# Calculated density, Poisson's ratio and lattice parameter a of crystals with the fcc structure

This table holds 7 crystals with the fcc structure. For each one it gives the density, Poisson's ratio and lattice parameter a, as calculated with AM05 in VASP 6.6.1.

| crystal | density (g/cm³) | Poisson's ratio | a (Å) |
|---|---|---|---|
| Rh | 12.7 | 0.250 | 3.771 |
| Pd | 12.2 | 0.378 | 3.869 |
| Al | 2.8 | 0.308 | 4.007 |
| Ag | 10.8 | 0.360 | 4.053 |
| Ti | 4.8 | 0.347 | 4.057 |
| Sr | 2.7 | 0.284 | 5.974 |
| K | 0.9 | 0.340 | 6.670 |

- In most cases, a crystal with a higher density has a smaller lattice parameter a. This is a tendency, not a law.
- Compare Ag and Al: density 10.8 g/cm³ and 2.8 g/cm³, lattice parameter a 4.053 Å and 4.007 Å. Here the crystal with the higher density has the larger lattice parameter a, against the trend.
- The lattice parameter a ranges from 3.771 Å for Rh to 6.670 Å for K.